# Transverse speed of sound and shear modulus of crystals that contain titanium

For 17 crystals that contain titanium we calculated the transverse speed of sound and shear modulus with MACE-MPA-0, using MACE 0.3.16. The results are collected in the table below.

\begin{tabular}{lrrr}
\hline
crystal & structure & transverse speed of sound (km/s) & shear modulus (GPa) \\
\hline
Ti2SiGeO8 & C2 & 2.1 & 10 \\
KHf2TiO6 & C2/m & 2.4 & 34 \\
TiFeCo2 & Heusler & 2.6 & 51 \\
TiNbMo2 & P2/m & 2.7 & 63 \\
TiNi4PbO8 & F-43m & 2.9 & 56 \\
TiTaNbIr9 & P4mm & 3.2 & 199 \\
TiMoN2 & P4/mmm & 3.3 & 80 \\
TiMnN & I-4m2 & 3.8 & 81 \\
Ti2SiGe & Pmn2\_1 & 3.8 & 77 \\
TiWSi4 & P4/nmm & 4.2 & 126 \\
Zr2TiNbSi8 & Pmm2 & 4.4 & 94 \\
BaSrTi2O6 & Fm-3m & 4.4 & 107 \\
TiMo3N4 & P2/m & 4.6 & 170 \\
Ti2N & rutile & 4.8 & 114 \\
TiAl3 & I4/mmm & 5.0 & 86 \\
TiAlN2 & P4/mmm & 5.5 & 143 \\
Ti3CN2 & P2\_1/m & 6.1 & 196 \\
\hline
\end{tabular}

The transverse speed of sound spans a range from 2.1 km/s for Ti2SiGeO8 up to 6.1 km/s for Ti3CN2. In most rows, a higher shear modulus is paired with a higher transverse speed of sound. Treat this as a tendency, not a rule. A counterexample: TiTaNbIr9 (shear modulus 199 GPa, transverse speed of sound 3.2 km/s) and TiAl3 (shear modulus 86 GPa, transverse speed of sound 5.0 km/s). The shear modulus of TiTaNbIr9 is higher, yet its transverse speed of sound is lower. Splitting the table by whether the crystals contain nitrogen gives a mean transverse speed of sound of 4.7 km/s for those 6 crystals and 3.4 km/s for the rest. With almost equal shear modulus, 199 GPa for TiTaNbIr9 and 196 GPa for Ti3CN2, the two crystals still differ clearly in transverse speed of sound, at 3.2 km/s and 6.1 km/s.